Calculated density, heat capacity at 300 K and bulk modulus for crystals of space group Pm-3m

Here we collect 12 crystals of space group Pm-3m. For each, the density, heat capacity at 300 K and bulk modulus were calculated with PET-OMAD-S, using UPET.

| crystal | density (g/cm³) | isobaric heat capacity at 300 K (J/(K·mol of atoms)) | bulk modulus (GPa) |
|---|---|---|---|
| Ta3NbC4 | 12.950 | 18.7 | 298.7 |
| ZrHf3C4 | 11.325 | 19.3 | 223.0 |
| ScRh3B | 8.991 | 21.7 | 200.8 |
| Sc3InN | 5.090 | 22.0 | 108.0 |
| SrCa3O4 | 3.906 | 22.2 | 105.1 |
| Sc3InB | 4.342 | 22.5 | 75.1 |
| Lu3TlC | 11.679 | 23.3 | 87.1 |
| Mg8SiSn3 | 3.286 | 23.8 | 40.8 |
| YSc3Sb4 | 5.756 | 24.2 | 68.5 |
| Sr3CaSe4 | 4.472 | 24.7 | 49.0 |
| BaPb3F8 | 7.122 | 25.4 | 75.0 |
| Na4I3Br | 3.660 | 26.7 | 16.9 |

Crystals with a higher heat capacity at 300 K mostly have a lower bulk modulus, although this is a tendency rather than a strict rule. Compare BaPb3F8 with Mg8SiSn3. Although the heat capacity at 300 K of BaPb3F8 (25.4 J/(K·mol of atoms)) is higher than that of Mg8SiSn3 (23.8 J/(K·mol of atoms)), the bulk modulus of BaPb3F8 (75.0 GPa) is higher than that of Mg8SiSn3 (40.8 GPa). For the bulk modulus, the two extremes are Ta3NbC4, at 298.7 GPa, and Na4I3Br, at 16.9 GPa.